# Films with (100) faces: work function and mean nearest-neighbour distance

The table lists work function and mean nearest-neighbour distance for 12 films with (100) faces. All values were calculated with PBEsol in VASP.

| crystal | crystal structure | film | work function (eV) | mean nearest-neighbour distance (Å) |
|---|---|---|---|---|
| P3N5(100) | Imm2 | 5.2 Å | 6.2 | 1.57 |
| VO2(100) | rutile | 9.1 Å | 5.7 | 1.83 |
| Ir6Ru(100) | C2/m | 8.5 Å | 5.2 | 2.61 |
| PdSi(100) | Pnma | 5.6 Å | 5.0 | 2.39 |
| Ga2InB2P5(100) | I-4m2 | 7.2 Å | 4.7 | 2.14 |
| Fe2TeSe(100) | Pmmn | 5.8 Å | 4.6 | 2.36 |
| HfCo2Si2(100) | I4/mmm | 5.5 Å | 4.6 | 2.31 |
| TaSiAs(100) | P4/nmm | 7.0 Å | 4.6 | 2.56 |
| InPd2Sb(100) | Pmn2_1 | 5.9 Å | 4.6 | 2.63 |
| In(100) | I4/mmm | 5.0 Å | 4.2 | 3.28 |
| Ta7Nb2W5(100) | – | 11 Å, Nb at the surface | 4.0 | 2.73 |
| TiAg(100) | P4/nmm | 4.3 Å | 3.9 | 2.68 |

As a rule, a larger mean nearest-neighbour distance comes with a smaller work function. The rule is not strict. The tendency does not hold for Ir6Ru(100) and HfCo2Si2(100). The mean nearest-neighbour distance is 2.61 Å for Ir6Ru(100) and 2.31 Å for HfCo2Si2(100). The work function is 5.2 eV for Ir6Ru(100) and 4.6 eV for HfCo2Si2(100), so larger for Ir6Ru(100). The largest work function in the table belongs to P3N5(100). The smallest belongs to TiAg(100).